### Net spin moment per atom, density of states near the Fermi level and work function for a set of films with (110) faces that contain iron

Listed are 6 films with (110) faces that contain iron together with their net spin moment per atom, density of states near the Fermi level and work function. The numbers come from calculations with RPBE, run in VASP. Be aware that the structures were not relaxed with the same method. The relaxation was done earlier with PBEsol.

\begin{tabular}{lrrrrr}
\hline
crystal & crystal structure & film & net moment per atom (μB) & DOS within 0.2 eV of the Fermi level (states/eV per atom) & work function (eV) \\
\hline
Mn2FeCuPd2Si2(110) & – & 8 Å, Cu at the surface & 1.15 & 0.5 & 4.445 \\
MnFePdSi(110) & – & 8 Å, Fe at the surface & 1.22 & 0.6 & 4.456 \\
InFeCo2(110) & Heusler & 8.3 Å & 1.31 & 0.8 & 4.339 \\
FeNi(110) & P4/mmm & 3.5 Å & 1.78 & 1.0 & 4.453 \\
MnFe2Co(110) & P4mm & 7.9 Å & 2.10 & 1.2 & 4.606 \\
Fe(110) & bcc & 7.9 Å & 2.41 & 1.2 & 4.650 \\
\hline
\end{tabular}

The net spin moment per atom spans a range from 1.15 μB for Mn2FeCuPd2Si2(110) up to 2.41 μB for Fe(110), which mark the smallest and largest values in the set. The density of states near the Fermi level mostly follows the net spin moment per atom. Crystals whose net spin moment per atom is larger generally show a higher density of states near the Fermi level.